# Work function, density of states near the Fermi level and surface energy across films with (110) faces that contain molybdenum

Calculations with r2SCAN in the unnamed plane-wave code gave the work function, density of states near the Fermi level and surface energy listed here. The table holds 8 films with (110) faces that contain molybdenum.

\begin{tabular}{lrrrrr}
\hline
crystal & crystal structure & film & work function (eV) & DOS within 0.2 eV of the Fermi level (states/eV per atom) & surface energy (J/m²) \\
\hline
Ru2Mo(110) & C2/m & 10.5 Å & 4.12 & 0.9 & 3.12 \\
Ta4WMo5(110) & P4/mmm & 4.5 Å & 4.57 & 1.2 & 3.03 \\
TaNb4Mo5(110) & P4/mmm & 6.8 Å & 4.63 & 1.1 & 2.88 \\
TiTa4Mo5(110) & P4/mmm & 9.0 Å & 4.68 & 0.9 & 2.72 \\
WMoN(110) & P2/m & 7.4 Å & 4.02 & 0.6 & 2.47 \\
TaMoN(110) & P4/nmm & 4.3 Å & 3.78 & 0.5 & 2.43 \\
MoB4(110) & Immm & 10.1 Å & 5.10 & 0.2 & 2.09 \\
MoSiGe(110) & I4mm & 11.6 Å & 4.13 & 0.4 & 2.07 \\
\hline
\end{tabular}

The highest density of states near the Fermi level in the table belongs to Ta4WMo5(110). The lowest belongs to MoB4(110). Sort the crystals by density of states near the Fermi level. The surface energy then mostly rises along the list. So a higher density of states near the Fermi level tends to go with a higher surface energy. The tendency does not hold for TaNb4Mo5(110) and Ru2Mo(110). The density of states near the Fermi level is 1.1 states/eV per atom for TaNb4Mo5(110) and 0.9 states/eV per atom for Ru2Mo(110). The surface energy is 2.88 J/m² for TaNb4Mo5(110) and 3.12 J/m² for Ru2Mo(110), so lower for TaNb4Mo5(110). Group the crystals. 4 of them contain tantalum, with a mean density of states near the Fermi level of 0.9 states/eV per atom. The others give a mean of 0.5 states/eV per atom.